### Calculated effective electron mass and band gap of crystals that contain indium

This section collects the effective electron mass and band gap of 6 crystals that contain indium. Every value was obtained from r2SCAN+rVV10 calculations carried out in VASP 6.6.1. Structural relaxation had been carried out with PBE+D3(BJ) before the properties were calculated.

| crystal | structure | electron mass (mₑ) | band gap (eV) |
|---|---|---|---|
| AlIn2B3N6 | P-6 | 0.626 | 2.36 |
| In2BrClO2 | Pmm2 | 0.304 | 2.60 |
| InBrO | Pmmn | 0.275 | 2.59 |
| InSbTeSe2 | R3m | 0.208 | 0.43 |
| GaIn3Se2S2 | P3m1 | 0.135 | 0.96 |
| In4Se3S | Cm | 0.115 | 0.79 |

Among all entries, the largest band gap is found for In2BrClO2 and the smallest band gap for InSbTeSe2, with values of 2.60 eV and 0.43 eV respectively. On the whole, the effective electron mass follows the band gap, with crystals of larger band gap mostly showing a larger effective electron mass.

A counterexample is provided by In2BrClO2, whose band gap of 2.60 eV is larger than the 2.36 eV of AlIn2B3N6, while its effective electron mass of 0.304 mₑ is smaller than that of AlIn2B3N6, which is 0.626 mₑ. The 3 crystals that contain selenium have a mean band gap of 0.73 eV, while the mean for the remaining crystals is 2.52 eV.